# The minimum direct gap, lattice parameter a and density of crystals of space group R3 that contain oxygen from calculations

The table lists the minimum direct gap, lattice parameter a and density of 6 crystals of space group R3 that contain oxygen. We calculate all values with optB88-vdW in VASP 6.6.1.

```
crystal,minimum direct gap (eV),a (Å),density (g/cm³)
KLiNb2O6,2.787,5.583,4.3
LiNb2AgO6,2.099,5.412,5.5
Li2NbBiO6,1.475,5.379,5.7
NaLiNb2O6,3.120,5.378,4.4
Li2NbSbO6,2.934,5.261,4.7
Li2NbPO6,3.341,4.941,4.0
```

Of all the crystals here, KLiNb2O6 shows the largest lattice parameter a, at 5.583 Å, while Li2NbPO6 shows the smallest lattice parameter a, at 4.941 Å. As a rule, the table shows a smaller minimum direct gap for crystals whose lattice parameter a is larger. The trend breaks for KLiNb2O6 and Li2NbBiO6. Although the lattice parameter a of KLiNb2O6 is larger (5.583 Å, compared with 5.379 Å for Li2NbBiO6), the minimum direct gap of KLiNb2O6 is larger (2.787 eV, compared with 1.475 eV). Li2NbBiO6 and NaLiNb2O6 have nearly the same lattice parameter a (5.379 Å and 5.378 Å), but their minimum direct gaps differ clearly (1.475 eV and 3.120 eV).